## Table of band gaps for crystals that contain magnesium

For 10 crystals that contain magnesium, I calculated the band gaps with PBE0 in the unnamed code, and the results are in the table below. These calculations start from structures that had already been relaxed with PBE. The mean atomic mass in the table is not a calculated result. It follows directly from the formula.

\begin{tabular}{lrr}
\hline
crystal & band gap (eV) & mean atomic mass (u) \\
\hline
MgSiO3 (C2/m) & 7.05 & 20.08 \\
MgO (rock salt) & 6.96 & 20.15 \\
MgTiO3 (R-3) & 6.01 & 24.03 \\
MgSi2SnO7 (C2) & 5.88 & 28.29 \\
MgGeO3 (C2/m) & 5.23 & 28.99 \\
MgAlInO4 (R3m) & 4.78 & 32.87 \\
MgS (rock salt) & 4.50 & 28.18 \\
MgCoO2 (Pmn2\_1) & 3.41 & 28.81 \\
MgSe (rock salt) & 3.31 & 51.64 \\
MgTe (rock salt) & 1.70 & 75.95 \\
\hline
\end{tabular}

Of all the crystals here, MgSiO3 has the largest band gap (7.05 eV) and MgTe the smallest (1.70 eV). Broadly speaking, a crystal with a higher mean atomic mass has a smaller band gap, but the pattern is not strict. Compare MgGeO3 with MgS. The mean atomic mass of MgGeO3 is higher (28.99 u against 28.18 u), and still its band gap of 5.23 eV is larger than that of MgS, which is 4.50 eV. Another case is MgAlInO4, which has a higher mean atomic mass than MgCoO2 (32.87 u vs. 28.81 u) and still ends up with a larger band gap: 4.78 eV, compared with 3.41 eV for MgCoO2. In the series MgO 6.96 eV, MgS 4.50 eV, MgSe 3.31 eV, MgTe 1.70 eV, only one element changes, moving down its group, and the band gap goes down every time.